**Crystals that contain carbon: calculated minimum direct gaps**

Using SIESTA, we computed the minimum direct gaps of 13 crystals that contain carbon at the optB88-vdW level. The results are listed in the table. Structural relaxation had been carried out separately with PBE before the properties were computed. The mean atomic mass is determined by the composition and is therefore not an outcome of the calculations.

| crystal | mean atomic mass (u) | minimum direct gap (eV) |
|---|---|---|
| CoCO3 (R-3c) | 24 | 0.386 |
| HfSiC2 (P3m1) | 58 | 0.980 |
| CdHgC2S6 (R-3) | 53 | 1.024 |
| Si5PbC6 (P3m1) | 35 | 1.138 |
| ZnCdC2S6 (R-3) | 39 | 1.219 |
| HfSi5C6 (P3m1) | 33 | 1.268 |
| Si2PbC3 (P3m1) | 50 | 1.317 |
| MgCdC2S6 (R-3) | 35 | 1.349 |
| Al4C3 (R-3m) | 21 | 2.112 |
| Si5SnC6 (P3m1) | 28 | 2.671 |
| SiC (wurtzite) | 20 | 4.061 |
| SiC (zinc blende) | 20 | 4.676 |
| MgCO3 (R-3c) | 17 | 5.645 |

- In general, the minimum direct gap decreases as the mean atomic mass increases, so that a higher mean atomic mass mostly goes with a smaller minimum direct gap.
- Comparing Si2PbC3 and CoCO3 shows a deviation from this behaviour, since Si2PbC3 combines a higher mean atomic mass (50 u against 24 u) with a minimum direct gap that is larger (1.317 eV against 0.386 eV).
- Values of the minimum direct gap span the interval between 0.386 eV, found for CoCO3, and 5.645 eV, found for MgCO3.